Elastic constant C12 and minimum optical phonon frequency of crystals of space group P3m1

The following table brings together 12 crystals of space group P3m1, with elastic constant C12 and minimum optical phonon frequency for each, as calculated with PET-OMat-S in the program UPET.

| crystal | C12 (GPa) | min. optical phonon at Γ (cm⁻¹) |
|---|---|---|
| AlFeAsN | 65.7 | 97 |
| NbW2C2N | 198.0 | 136 |
| Zr2TaSiC2 | 104.7 | 56 |
| TaVMoP3 | 99.2 | 138 |
| Mg2Cd2HgS5 | 44.8 | 18 |
| CoRu6Mo3 | 203.5 | 21 |
| MnCdTe2 | 31.2 | 32 |
| AlIn2BAs4 | 42.9 | 35 |
| AlIn2P2N | 49.4 | 61 |
| SiSn2 | 25.9 | 34 |
| Al2GaSb2N | 99.9 | 27 |
| NiAuPd2 | 143.6 | 50 |

At one end of the range stands TaVMoP3, whose minimum optical phonon frequency of 138 cm⁻¹ is the highest here. At the other end is Mg2Cd2HgS5, with 18 cm⁻¹. No consistent relation between the minimum optical phonon frequency and the elastic constant C12 emerges from these values.